The table gives calculated values of the maximum atomic spin moments for 15 crystals that contain antimony. The calculations were done in VASP with r2SCAN. Before these calculations, the crystal structures were relaxed with PBE, which is another method. The mean atomic mass is included for comparison. It is found from the formula rather than from the calculations.

| crystal | mean atomic mass (u) | max. spin moment of an atom (μB) |
|---|---|---|
| GdMn2Sb2 (P-3m1) | 102.13 | 6.8 |
| Ba2GdSbO6 (Fm-3m) | 64.97 | 6.7 |
| EuMg2Sb2 (P-3m1) | 88.82 | 6.6 |
| GaFeSbAsO6 (R3) | 41.82 | 4.1 |
| Mn4Sb3As (P-6m2) | 82.49 | 3.7 |
| MnSb (NiAs type) | 88.35 | 3.7 |
| MnCo2Sb (Heusler) | 73.64 | 3.7 |
| CrSb (zinc blende) | 86.88 | 3.5 |
| Mn3In2Co6Sb (P-3m1) | 72.48 | 3.5 |
| CrWSb2 (P-3m1) | 119.84 | 3.4 |
| Mn3Ga2Co6Sb (P-3m1) | 64.97 | 3.4 |
| CrSb (NiAs type) | 86.88 | 3.3 |
| Fe3Pt3Sb2As (P-6) | 119.02 | 3.0 |
| FeSb (NiAs type) | 88.80 | 2.2 |
| TaOsSb2O8 (I-4) | 61.89 | 0.6 |

In this table, there is no clear relation between the maximum atomic spin moment and the mean atomic mass. The calculations describe the crystals as they would be, but they do not show whether all of them can be made. Some exist only on paper.